Calculated density of states near the Fermi level, maximum shift of a host atom and outward shift of the neighbours of point defects in crystals that contain indium

The density of states near the Fermi level, maximum shift of a host atom and outward shift of the neighbours given here for 9 point defects in crystals that contain indium were calculated, with PBEsol as the method and Quantum ESPRESSO as the code.

```
crystal	crystal structure	defect	DOS within 0.4 eV of the Fermi level (states/eV per atom)	max. shift of a host atom (Å)	mean outward shift of neighbours (Å)
InPd2Sb	P4/mmm	Pd-on-In antisite, cell of 32 atoms	0.41	0.168	0.1
TaInSe2	P-6m2	In vacancy, cell of 35 atoms	0.44	0.072	0.0
GaInAsN	R3m	In-on-Ga antisite, cell of 28 atoms	0.30	0.308	0.3
ScIn3	Cu3Au type	In vacancy, cell of 31 atoms	0.44	0.136	-0.1
Ti3InN4	Pm-3m	N vacancy (next to 6 Ti), cell of 31 atoms	0.36	0.187	0.2
Cr6InSi	Pm-3	In vacancy, cell of 31 atoms	0.81	0.155	-0.2
In2BP2N	P3m1	In-on-P antisite (4-fold site), cell of 24 atoms	0.16	1.300	0.2
In3Au2Sn	R3m	Au-on-In antisite (site 1 of 3), cell of 24 atoms	0.34	0.116	0.1
CaIn2	P6_3/mmc	Ca-on-In antisite, cell of 36 atoms	0.26	0.131	0.0
```

As a rule, the outward shift of the neighbours tends to be smaller where the density of states near the Fermi level is higher. Compare the N vacancy in Ti3InN4 and the Ca-on-In antisite in CaIn2: the N vacancy in Ti3InN4 has a higher density of states near the Fermi level, 0.36 states/eV per atom against 0.26 states/eV per atom, and still its outward shift of the neighbours of 0.2 Å is larger than the 0.0 Å of the Ca-on-In antisite in CaIn2. The density of states near the Fermi level ranges from 0.16 states/eV per atom for the In-on-P antisite in In2BP2N to 0.81 states/eV per atom for the In vacancy in Cr6InSi.